# Crystals that contain oxygen: volume per atom and density

Take 11 crystals that contain oxygen. Their volume per atom and density were worked out with rigid-ion Morse in LAMMPS 22 Jul 2025, and that is what the table shows. Keep in mind that the mean atomic mass is fixed by the formula and isn't calculated.

```
crystal              volume per atom (Å³)  mean atomic mass (u)  density (g/cm³)
Ba2ZrTiO6 (Amm2)                     13.8                  51.0            6.149
SnO2 (Pbca)                          12.4                  50.2            6.710
MgO (R-3m)                            9.6                  20.2            3.484
CaMnO2 (Pmmn)                        12.3                  31.8            4.270
Zr3TiO8 (P-43m)                      11.1                  37.5            5.612
Sr3ZrSn2O9 (P4/mmm)                  13.8                  49.0            5.900
ZrSiGe2O8 (Pmmm)                     10.1                  32.7            5.393
MgMnO2 (P2_1/m)                      10.2                  27.8            4.521
MnFe2O4 (spinel)                     10.8                  32.9            5.071
MgZnO2 (Amm2)                         9.3                  30.4            5.438
MgZrTiO5 (Amm2)                      12.8                  30.4            3.953
```

The volume per atom of SnO2 is 12.4 Å³ and that of CaMnO2 is 12.3 Å³, about the same. Their mean atomic masses, though, come out quite different: 50.2 u and 31.8 u. Looking across the table, a larger volume per atom tends to come with a higher mean atomic mass. An exception is MgZrTiO5: its volume per atom is larger than that of MnFe2O4 (12.8 Å³ against 10.8 Å³), yet its mean atomic mass is lower (30.4 u against 32.9 u). Averaged over the 4 crystals that contain magnesium, the volume per atom is 10.5 Å³. For the remaining ones it is 12.0 Å³.